This table holds the substitution energy, distance to the site's neighbours and change in volume per atom for 13 phosphorus-doped crystals. None of it is measured: the numbers were computed with SevenNet-0, using SevenNet.

```json
[
  {"crystal": "La2O3", "crystal structure": "P-3m1", "defect": "P-doped, +1.5% biaxial strain in the (0001) plane, cell of 30 atoms", "substitution energy (eV)": 4.861, "mean distance to neighbours (Å)": 2.90, "change in volume (%)": 3.5},
  {"crystal": "Ca6Pb2SeN", "crystal structure": "Fm-3m", "defect": "P-doped, cell of 40 atoms", "substitution energy (eV)": 1.142, "mean distance to neighbours (Å)": 2.75, "change in volume (%)": -0.1},
  {"crystal": "Si3Sn", "crystal structure": "Cm", "defect": "P-doped, cell of 24 atoms", "substitution energy (eV)": -0.245, "mean distance to neighbours (Å)": 2.49, "change in volume (%)": 0.2},
  {"crystal": "Zr2Ta5C7", "crystal structure": "R-3m", "defect": "P-doped, cell of 42 atoms", "substitution energy (eV)": 0.457, "mean distance to neighbours (Å)": 2.46, "change in volume (%)": 1.8},
  {"crystal": "Cd2SnO4", "crystal structure": "Imma", "defect": "P-doped, cell of 28 atoms", "substitution energy (eV)": 4.087, "mean distance to neighbours (Å)": 2.45, "change in volume (%)": 3.4},
  {"crystal": "MgZnCdO3", "crystal structure": "P3m1", "defect": "P-doped, cell of 24 atoms", "substitution energy (eV)": 3.703, "mean distance to neighbours (Å)": 2.40, "change in volume (%)": 4.2},
  {"crystal": "Si5Ge", "crystal structure": "I-4m2", "defect": "P-doped, cell of 30 atoms", "substitution energy (eV)": -0.116, "mean distance to neighbours (Å)": 2.40, "change in volume (%)": -0.4},
  {"crystal": "Si3Ge2", "crystal structure": "R-3m", "defect": "P-doped, cell of 30 atoms", "substitution energy (eV)": -0.114, "mean distance to neighbours (Å)": 2.39, "change in volume (%)": -0.8},
  {"crystal": "BaAl2Se2S2", "crystal structure": "Cccm", "defect": "P-doped, cell of 28 atoms", "substitution energy (eV)": 2.046, "mean distance to neighbours (Å)": 2.32, "change in volume (%)": 0.5},
  {"crystal": "AlN", "crystal structure": "wurtzite", "defect": "P-doped, cell of 36 atoms", "substitution energy (eV)": 4.184, "mean distance to neighbours (Å)": 2.25, "change in volume (%)": 4.1},
  {"crystal": "BaSrTi2O6", "crystal structure": "P4mm", "defect": "P-doped, cell of 40 atoms", "substitution energy (eV)": 6.586, "mean distance to neighbours (Å)": 2.21, "change in volume (%)": 4.5},
  {"crystal": "TiSi4C5", "crystal structure": "R3m", "defect": "P-doped, cell of 40 atoms", "substitution energy (eV)": 1.345, "mean distance to neighbours (Å)": 2.21, "change in volume (%)": 3.1},
  {"crystal": "BaGeB2O6", "crystal structure": "R-3", "defect": "P-doped, cell of 40 atoms", "substitution energy (eV)": 5.833, "mean distance to neighbours (Å)": 1.85, "change in volume (%)": 3.3}
]
```

The change in volume per atom ranges from -0.8 % for P-doped Si3Ge2 up to 4.5 % for P-doped BaSrTi2O6. There is a rough trend in the table: a higher substitution energy mostly comes with a larger change in volume per atom. For P-doped BaGeB2O6 and P-doped MgZnCdO3 the rule breaks down. The substitution energy is 5.833 eV for P-doped BaGeB2O6 and 3.703 eV for P-doped MgZnCdO3, while the change in volume per atom is 3.3 % for P-doped BaGeB2O6 and 4.2 % for P-doped MgZnCdO3, so the change in volume per atom of P-doped BaGeB2O6 is smaller.